This page collects the band gap and effective electron mass of 10 crystals of two elements, as calculated with r2SCAN in GPAW. No calculation is needed for the mean atomic mass, which is fixed by the chemical formula.

| crystal | band gap (eV) | electron mass (mₑ) | mean atomic mass (u) |
|---|---|---|---|
| HfO2 (Pca2_1) | 4.94 | 1.90 | 70.2 |
| SiO2 (P6_422) | 6.35 | 0.53 | 20.0 |
| SiO2 (Pccn) | 6.41 | 0.52 | 20.0 |
| NaH (rock salt) | 4.40 | 0.48 | 12.0 |
| GeO2 (Pccn) | 3.97 | 0.40 | 34.9 |
| Si3N4 (Fd-3m) | 4.07 | 0.38 | 20.0 |
| SnO2 (Pccn) | 1.24 | 0.22 | 50.2 |
| Ga2Se3 (Cc) | 1.62 | 0.18 | 75.3 |
| Rb3Sb (Fm-3m) | 1.05 | 0.15 | 94.5 |
| CdS (P3m1) | 1.52 | 0.15 | 72.2 |

The effective electron mass decreases step by step along SiO2 (Pccn) 0.52 mₑ, GeO2 0.40 mₑ, SnO2 0.22 mₑ, in which one element is replaced by the one below it in the same group. A larger effective electron mass tends to go with a larger band gap, although not in every case. This does not hold for HfO2 and SiO2 (Pccn). The effective electron mass of HfO2 is larger (1.90 mₑ against 0.52 mₑ), but its band gap of 4.94 eV is smaller than the 6.41 eV of SiO2 (Pccn). Taking only the 5 crystals that contain oxygen, the mean effective electron mass is 0.71 mₑ. For the others it is 0.27 mₑ.